Results for films with (0001) faces that contain titanium: mean nearest-neighbour distance and surface energy

We calculated the mean nearest-neighbour distance and surface energy of 9 films with (0001) faces that contain titanium with r2SCAN. The runs were done in the unnamed code. The table below collects the results.

| crystal | crystal structure | film | mean nearest-neighbour distance (Å) | surface energy (J/m²) |
|---|---|---|---|---|
| Ti3Ga(0001) | P6_3/mmc | 16.1 Å | 2.7834 | 2.12 |
| Ti4Al3(0001) | P6_3/m | 9.0 Å | 2.7212 | 1.88 |
| Ti(0001) | P6/mmm | 14.9 Å | 2.6680 | 2.03 |
| Ti2O3(0001) | R-3c | 11.5 Å | 1.9551 | 1.85 |
| TiFeO3(0001) | R-3 | 9.2 Å | 1.9085 | 0.74 |
| MgTiO3(0001) | R-3 | 4.6 Å | 1.8962 | 1.25 |
| TiCoO3(0001) | R-3 | 14.0 Å | 1.8953 | 0.95 |
| TiZnO3(0001) | R-3 | 9.2 Å | 1.8863 | 0.73 |
| TiNiO3(0001) | R-3 | 9.2 Å | 1.8562 | 1.20 |

Crystals with a larger mean nearest-neighbour distance tend to have a higher surface energy. The trend is not strict. An exception appears for TiFeO3(0001) and TiNiO3(0001). Their mean nearest-neighbour distances are 1.9085 Å and 1.8562 Å, so the mean nearest-neighbour distance of TiFeO3(0001) is larger. Their surface energies are 0.74 J/m² and 1.20 J/m², so the surface energy of TiFeO3(0001) is lower. At 2.7834 Å, Ti3Ga(0001) shows the largest mean nearest-neighbour distance of the set. TiNiO3(0001) shows the smallest, with 1.8562 Å.